## Table of work function and density of states near the Fermi level for films that contain iridium

Calculated values of the work function and density of states near the Fermi level for 7 films that contain iridium are collected in the table. The calculations used PBEsol in GPAW 26.7.0.

| crystal | crystal structure | film | work function (eV) | DOS within 0.2 eV of the Fermi level (states/eV per atom) |
|---|---|---|---|---|
| IrRe3(100) | I4/mmm | 3.9 Å | 4.86 | 1.40 |
| RhIr3(100) | I4/mmm | 5.7 Å | 5.42 | 1.31 |
| Ir6Ru(100) | C2/m | 8.5 Å | 5.21 | 1.22 |
| Ir3Ru2(001) | – | 10 Å, Ru at the surface | 5.15 | 1.17 |
| IrO2(100) | – | 9 Å, O at the surface | 6.30 | 0.72 |
| Ir2GeO6(001) | – | 10 Å, Ge at the surface | 5.95 | 0.43 |
| LaIrSi3(100) | I4mm | 6.4 Å | 4.08 | 0.41 |

Of all the crystals listed, IrO2(100) has the largest work function (6.30 eV) and LaIrSi3(100) the smallest (4.08 eV). Sorting by density of states near the Fermi level does not bring the work function into any recognisable order for this set.